For each of 19 crystals that contain oxygen, we calculated the volume per atom and band gap with optB88-vdW, using SIESTA 5.4.2, and the results are collected in the table below.

| crystal | structure | volume per atom (Å³) | band gap (eV) |
|---|---|---|---|
| Sr2HfPbO6 | Fm-3m | 14.913 | 2.109 |
| HfO2 | Pca2_1 | 11.280 | 4.281 |
| Sr2SnPbO6 | C2/m | 14.808 | 0.724 |
| ZnCdO2 | P4/mmm | 11.840 | 0.000 |
| Ba2LaRuO6 | R-3 | 15.963 | 0.182 |
| MgZnO2 | Cm | 12.265 | 2.137 |
| Ag2O | Pn-3m | 18.565 | 0.000 |
| BaScAlB2O7 | R3 | 16.375 | 4.431 |
| LaTaN2O | Fmmm | 13.355 | 0.653 |
| HfTiO4 | P2/c | 12.900 | 2.763 |
| Hf3TiO8 | I-42m | 11.080 | 3.320 |
| Sr2TaSnO6 | P4/mmm | 14.238 | 0.000 |
| HfTiO4 | I4_1/a | 10.797 | 3.142 |
| IrMoO5 | Pmma | 11.712 | 0.000 |
| ZrSiO4 | F-43m | 23.905 | 5.022 |
| NbVO5 | Cm | 13.332 | 1.575 |
| LaVO4 | I4_1/amd | 15.466 | 2.943 |
| ZrHfSi2O8 | I-4m2 | 11.060 | 4.584 |
| KNbO3 | P4mm | 13.168 | 1.434 |

ZrSiO4 stands out with the largest volume per atom in the table (23.905 Å³), while the smallest volume per atom belongs to HfTiO4 (I4_1/a) (10.797 Å³). If you compare the band gap with the volume per atom crystal by crystal, no clear trend appears. If we separate out the 6 crystals that contain hafnium, their volume per atom averages 12.005 Å³, against 14.999 Å³ for the others.